Below are 12 crystals of space group P3m1. Their volume per atom and density were calculated with LDA. The program was CP2K. The mean atomic mass comes from the formula alone. No calculation was needed for it.

```
crystal      mean atomic mass (u)  volume per atom (Å³)  density (g/cm³)
Al2GaB3N6                    20.0                 8.116             4.09
Al2AsP                       40.0                21.137             3.14
Zn2CdO3                      48.5                12.787             6.30
ScAlIn4N6                    51.3                14.180             6.00
Ge2C                         52.4                14.278             6.10
ZrMoCN                       53.3                11.151             7.94
Ge2SeS3                      53.4                19.175             4.62
Ni3Si5Bi                     58.4                14.698             6.60
Ga3BAs4                      65.0                19.915             5.42
Ga8Te2Se3S3                  71.6                23.817             4.99
GaIn2AsP2                    72.7                24.016             5.03
CdSiBi2                     139.6                32.553             7.12
```

Crystals with a larger volume per atom mostly have a higher mean atomic mass as well. An exception is Al2AsP. Its volume per atom of 21.137 Å³ is larger than the 11.151 Å³ of ZrMoCN. Its mean atomic mass of 40.0 u is lower than the 53.3 u of ZrMoCN. The volume per atom ranges from 8.116 Å³ for Al2GaB3N6 to 32.553 Å³ for CdSiBi2. Split the table into two groups. The 3 crystals that contain nitrogen have a mean volume per atom of 11.149 Å³. The rest have a mean of 20.264 Å³.